**Maximum zone-centre phonon frequency without LO shift, volume per atom, minimum optical phonon frequency and density of crystals that contain antimony**

The values in the following table, the maximum zone-centre phonon frequency without LO shift, volume per atom, minimum optical phonon frequency and density of 8 crystals that contain antimony, were obtained from PET-MAD-S 1.6 calculations in UPET 0.3.1.

| crystal | structure | max. phonon at Γ, no LO shift (cm⁻¹) | volume per atom (Å³) | min. optical phonon at Γ (cm⁻¹) | density (g/cm³) |
|---|---|---|---|---|---|
| AlIn4Sb3N2 | R3m | 523 | 25.2 | 28.0 | 5.793 |
| GaIn2SbN2 | P3m1 | 675 | 19.0 | 30.6 | 6.527 |
| K3Sb | Fm-3m | 119 | 37.4 | 61.4 | 2.652 |
| GaIn3Sb3As | Amm2 | 206 | 31.7 | 36.0 | 5.589 |
| Ga5Sb4P | I-4 | 323 | 26.9 | 76.5 | 5.349 |
| Ga2BSb2As | I-4m2 | 386 | 19.5 | -103.9 | 6.658 |
| Rb3Sb | P6_3/mmc | 92 | 49.7 | 31.8 | 3.162 |
| Al4Sb3As | P-43m | 347 | 27.8 | 64.5 | 4.091 |

The density ranges from 2.652 g/cm³ for K3Sb up to 6.658 g/cm³ for Ga2BSb2As. On the whole, the volume per atom is smaller where the density is higher, although the rule is not strict. GaIn3Sb3As and Ga5Sb4P provide a counterexample. The density of GaIn3Sb3As is higher (5.589 g/cm³ against 5.349 g/cm³), but the volume per atom of GaIn3Sb3As is larger (31.7 Å³ against 26.9 Å³). Although GaIn3Sb3As has the larger volume per atom, it is the denser of the two, because its atoms are heavier on average: 107 u against 87 u for Ga5Sb4P. Since density is the mean atomic mass divided by the volume per atom, this heavier mass is what outweighs the extra room.

Looking at the phonon table, we read any negative frequency as an imaginary one, since that is how imaginary frequencies are recorded here, and conclude that the structure is not stable in this form.